## Results for crystals that contain barium: density and maximum zone-centre phonon frequency without LO shift

For 10 crystals that contain barium, the density and maximum zone-centre phonon frequency without LO shift were calculated with PET-OMAD-S using UPET, and the results are collected in the table below. Unlike the other columns, the mean atomic mass requires no calculation, as it is fixed by the formula. The calculations cannot confirm that all of these crystals can be made. Some have so far been described only on paper.

<table>
<tr><th>crystal</th><th>structure</th><th>density (g/cm³)</th><th>max. phonon at Γ, no LO shift (cm⁻¹)</th><th>mean atomic mass (u)</th></tr>
<tr><td>BaC8</td><td>Fddd</td><td>3.47</td><td>1403.20</td><td>26</td></tr>
<tr><td>CsBaI2Cl</td><td>Pmmm</td><td>3.83</td><td>231.95</td><td>112</td></tr>
<tr><td>Ba2ScVN4</td><td>P4mm</td><td>5.58</td><td>864.44</td><td>53</td></tr>
<tr><td>Ba2ZrTiSe6</td><td>P-3m1</td><td>5.65</td><td>317.99</td><td>89</td></tr>
<tr><td>Ba2Cu2SbP</td><td>P-6m2</td><td>6.03</td><td>214.60</td><td>92</td></tr>
<tr><td>BaIn2</td><td>P4/nmm</td><td>6.12</td><td>124.98</td><td>122</td></tr>
<tr><td>BaCaPd4P4</td><td>I4/mmm</td><td>6.86</td><td>353.98</td><td>73</td></tr>
<tr><td>Ba2GaSbO6</td><td>P4/mmm</td><td>7.04</td><td>641.90</td><td>56</td></tr>
<tr><td>BaSrPd4P4</td><td>C2/m</td><td>7.24</td><td>340.05</td><td>77</td></tr>
<tr><td>BaCaPd4Sb4</td><td>I4/mmm</td><td>7.72</td><td>201.97</td><td>109</td></tr>
</table>

The highest maximum zone-centre phonon frequency without LO shift in the table belongs to BaC8, at 1403.20 cm⁻¹, and the lowest to BaIn2, at 124.98 cm⁻¹. On the whole, the maximum zone-centre phonon frequency without LO shift tends to fall as the mean atomic mass rises. For CsBaI2Cl and Ba2Cu2SbP the pattern is reversed: CsBaI2Cl has the higher mean atomic mass (112 u vs 92 u) but the higher maximum zone-centre phonon frequency without LO shift (231.95 cm⁻¹ vs 214.60 cm⁻¹).